**Work function and density of states near the Fermi level for a set of films with (010) faces**

For 10 films with (010) faces, the table gives work function and density of states near the Fermi level. The values come from PBEsol calculations that I run in VASP 6.6.1. For the structures, I rely on relaxations done with PBE before the present calculations.

| crystal | crystal structure | film | work function (eV) | DOS within 0.2 eV of the Fermi level (states/eV per atom) |
|---|---|---|---|---|
| PtGe2(010) | Pnnm | 15.7 Å | 4.6 | 0.454 |
| NiPdTe4(010) | C2/m | 8.0 Å | 4.8 | 0.634 |
| TiSi(010) | Pnma | 3.6 Å | 4.3 | 0.887 |
| TiPtSi2(010) | – | 9 Å, Si at the surface | 4.8 | 0.588 |
| Fe3CoNiPt(010) | Amm2 | 7.4 Å | 4.8 | 1.107 |
| TiPdSi2(010) | P2_1/m | 7.1 Å | 4.6 | 0.650 |
| W3Si5Ge(010) | Imm2 | 19.5 Å | 5.0 | 0.364 |
| TiNbAl4(010) | Amm2 | 7.8 Å | 4.3 | 0.700 |
| TiSi2(010) | Fddd | 10.3 Å | 4.7 | 0.547 |
| CoWP(010) | Pnma | 7.5 Å | 4.9 | 1.003 |

Here the density of states near the Fermi level and the work function seem unrelated, at least in any way the table makes clear. The density of states near the Fermi level is highest for Fe3CoNiPt(010), at 1.107 states/eV per atom, and lowest for W3Si5Ge(010), at 0.364 states/eV per atom.